## Table of band gap and volume per atom for crystals that contain indium

For 15 crystals that contain indium we calculated band gap and volume per atom with LDA, using Quantum ESPRESSO 7.5, and collected the results in the table. The column for mean atomic mass is taken from the formula, not from the calculations.

```
crystal,structure,band gap (eV),volume per atom (Å³),mean atomic mass (u)
YInAg2Te4,I-4,1.03,33.289,116.2
In2SbAs,P-4m2,0.00,30.338,106.6
InBN2,P-4m2,0.91,9.649,38.4
Al3InAs4,R3m,0.94,23.525,61.9
Rb2In2Br3F3,R3m,2.26,24.769,69.7
InAg,WC type,0.00,19.113,111.3
In2PN,P-4m2,0.00,19.321,68.7
InCuO2,R-3m,0.58,13.120,52.6
TaInNi2,Heusler,0.00,13.742,103.3
In4As3N,Pmm2,0.00,23.628,87.3
LiInO2,P6_3/mmc,1.95,12.979,38.4
LaIn,CsCl type,0.00,28.611,126.9
In2PN,Pmn2_1,0.00,19.234,68.7
AlIn5N6,P31m,0.36,14.065,57.1
YIn3,Cu3Au type,0.00,22.936,108.3
```

The volume per atom ranges from 9.649 Å³ for InBN2 up to 33.289 Å³ for YInAg2Te4. Crystals with a larger volume per atom mostly have a higher mean atomic mass as well. Compare Al3InAs4 with TaInNi2. With 23.525 Å³, Al3InAs4 has a larger volume per atom than TaInNi2 (13.742 Å³), and still its mean atomic mass of 61.9 u is lower than that of TaInNi2, which is 103.3 u. Of the crystals in the table, 3 contain arsenic. Their mean volume per atom is 25.830 Å³, and that of the others is 19.236 Å³. For InAg and In2PN (P-4m2) the volume per atom is almost the same, 19.113 Å³ and 19.321 Å³, but the mean atomic masses differ clearly, at 111.3 u and 68.7 u. With LDA, calculated band gaps tend to come out smaller than measured values. LDA typically underestimates volumes slightly, so the densities it gives are slightly too high.